The following table gives calculated values for the elastic constant C44 and Young's modulus of 11 crystals of space group R-3m. All values come from EAM calculations performed in LAMMPS.

```
crystal    C44 (GPa)  Young's modulus (GPa)
FeCu            31.1                   95.5
Al2Ni5Pt        34.7                  104.7
Ni3Au2          37.6                   97.7
Fe2Ni2Pt        42.9                  130.7
NiCu2Pt         44.7                  136.9
Ni3Pd2          45.5                  136.8
Fe2CoNi2        47.6                  145.9
Ni3Pd           51.3                  158.1
CoCu            51.5                  159.9
Co2Ni4Pd        60.7                  181.6
TiTaW2Mo4      104.5                  284.1
```

The Young's modulus ranges from 95.5 GPa for FeCu to 284.1 GPa for TiTaW2Mo4. As a rule, those crystals whose Young's modulus is higher also have an elastic constant C44 that is higher. Not every crystal fits. Al2Ni5Pt has a higher Young's modulus than Ni3Au2 (104.7 GPa against 97.7 GPa), but a lower elastic constant C44 (34.7 GPa against 37.6 GPa).